**Young's modulus and bulk modulus of crystals of 5 elements**

Below are the Young's modulus and bulk modulus of 12 crystals of 5 elements. They were calculated with MACE-MPA-0. The program was MACE.

```
crystal	Young's modulus (GPa)	bulk modulus (GPa)
HfTiSiGeO8 (Pm)	296.6	211.8
ZrHfNbGeO8 (I-4)	176.7	197.3
MgZn2CdSi2O8 (C2/m)	171.7	165.2
BaSrHfNbO6 (Pmmm)	201.7	156.1
Ti4TaNbAl9Mo (Pmmm)	161.6	150.4
Ni2PdPtSi2Ge2 (Pm)	151.0	140.4
ZrHfNbPb3O9 (P3m1)	97.0	121.1
Ba4ScTa2SbO12 (P4/mmm)	176.7	119.3
La2AlPt4Si2Ge (P2_1/m)	89.7	113.0
ScAlGa2In4O12 (P1)	71.9	71.9
Al2Ga2In2SbAs5 (C2)	69.2	58.2
RbYb2TlSe2S2 (R3m)	19.8	30.2
```

The table shows a tendency. The bulk modulus mostly grows with the Young's modulus. Ba4ScTa2SbO12 and Ti4TaNbAl9Mo go against this tendency. The Young's modulus of Ba4ScTa2SbO12 is higher, at 176.7 GPa against 161.6 GPa. Yet its bulk modulus is lower, at 119.3 GPa against 150.4 GPa.